Computed electron affinity, minimum direct gap and ionisation energy for a set of films with (010) faces

For 7 films with (010) faces, the electron affinity, minimum direct gap and ionisation energy were calculated with BLYP using SIESTA, and the results are collected in the table below. These calculations start from structures that had already been relaxed with PBE.

```
crystal,crystal structure,film,electron affinity (eV),minimum direct gap (eV),ionisation energy (eV)
YTaO4(010),C2/c,5.5 Å,2.718,4.002,6.72
Li2ZrO3(010),C2/c,9.1 Å,2.100,3.112,5.12
MgV2O6(010),C2/m,6.9 Å,4.434,2.858,7.26
AlGaIn2N4(010),Cm,6.7 Å,4.100,1.111,5.19
Sc2GeTe3Se(010),Imm2,8.8 Å,3.708,0.717,4.23
TiGeO4(010),Cmmm,9.8 Å,6.453,0.653,7.11
YSc4N5(010),Immm,9.2 Å,2.655,0.207,2.86
```

Crystals with a larger electron affinity generally have a higher ionisation energy as well, although the trend is not without exceptions. AlGaIn2N4(010) and YTaO4(010) go against this tendency. AlGaIn2N4(010) has the larger electron affinity (4.100 eV against 2.718 eV), yet its ionisation energy is lower (5.19 eV against 6.72 eV).